## Computed elastic constant C13, band gap and bulk modulus, crystals of space group P3m1 that contain silver

Calculated values of elastic constant C13, band gap and bulk modulus follow for 8 crystals of space group P3m1 that contain silver. Method: PBE. Program: VASP 6.6.1.

```
crystal	C13 (GPa)	band gap (eV)	bulk modulus (GPa)
InCuAgPd	85.4	0.000	96.8
AlCoAg	66.8	0.000	114.5
GaAgO2	62.7	0.000	87.8
TiAlAg	58.5	0.000	99.5
LiAgF2	36.5	1.669	45.8
CuAgBr2	28.3	0.394	33.0
InAgPCl	25.5	0.824	42.0
LiAgCl2	21.2	2.380	24.1
```

Crystals with a larger band gap mostly have a lower elastic constant C13. LiAgF2 goes against this. Its band gap is larger than that of CuAgBr2 (1.669 eV against 0.394 eV), yet its elastic constant C13 is higher (36.5 GPa against 28.3 GPa).